# Computed effective electron mass and bulk modulus for a set of crystals of three elements

Values of effective electron mass and bulk modulus are given for 11 crystals of three elements. They were obtained from PBEsol calculations run in the unnamed code.

| crystal | structure | electron mass (mₑ) | bulk modulus (GPa) |
|---|---|---|---|
| GaInN2 | Cm | 0.065 | 157.12 |
| Zn2SeS | Cm | 0.128 | 71.60 |
| Ge3Sn3N8 | Pm | 0.159 | 119.52 |
| CaMg3Se4 | Cm | 0.209 | 39.13 |
| Mg4TeS3 | Pm | 0.229 | 49.73 |
| AlGaO3 | R32 | 0.315 | 231.60 |
| Zr3Si3N8 | P-6 | 0.466 | 124.53 |
| Y3AlO6 | R3 | 0.537 | 153.24 |
| KAgO | I4/mmm | 0.546 | 32.35 |
| Ca3MnO4 | P4/mmm | 0.857 | 122.12 |
| ZrPtGe | half-Heusler | 1.105 | 158.62 |

Extremes of bulk modulus: maximum 231.60 GPa (AlGaO3), minimum 32.35 GPa (KAgO). The data show no systematic dependence of bulk modulus on effective electron mass. Pair with matching effective electron mass but differing bulk modulus: Y3AlO6 (0.537 mₑ, 153.24 GPa) and KAgO (0.546 mₑ, 32.35 GPa).